# Distance to the site's neighbours and change in volume per atom of point defects in crystals that contain magnesium: calculated values

For 10 point defects in crystals that contain magnesium, I calculated the distance to the site's neighbours and change in volume per atom with MACE-MPA-0 in MACE. The results are in the table below.

| crystal | crystal structure | defect | mean distance to neighbours (Å) | change in volume (%) |
|---|---|---|---|---|
| MgF2 | Pa-3 | O-doped, cell of 24 atoms | 2.1102 | 0.92 |
| MgAu2 | I4/mmm | 11.1% Zn | 2.8741 | −0.76 |
| Lu2MgS4 | spinel | Ga-doped, cell of 28 atoms | 2.4231 | −0.76 |
| MgCdSn2O6 | R3 | 25% Al | 1.9776 | −3.41 |
| Mg4TeSe3 | P-43m | Sb-doped, cell of 32 atoms | 2.7271 | 2.44 |
| Li3Mg3Hg2 | P-6m2 | Al-doped, cell of 24 atoms | 2.9890 | −0.34 |
| MgZnO2 | R3m | 14.3% Li, +0.8% biaxial strain in the (0001) plane | 2.0450 | 0.21 |
| Mg3TeSeS | Imm2 | As-doped, cell of 30 atoms | 2.5505 | 2.11 |
| SrMg2N2 | P4mm | 8.33% Cu | 2.2341 | 0.05 |
| Mg3Zn2O5 | Immm | 10% As | 2.5811 | 13.72 |

As far as this table shows, the distance to the site's neighbours gives no clear indication of the change in volume per atom. The change in volume per atom ranges from −3.41 % for MgCdSn2O6 with 25% Al to 13.72 % for Mg3Zn2O5 with 10% As. The distance to the site's neighbours is 2.5505 Å for As-doped Mg3TeSeS and 2.5811 Å for Mg3Zn2O5 with 10% As, practically the same. The change in volume per atom, by contrast, is 2.11 % and 13.72 % respectively.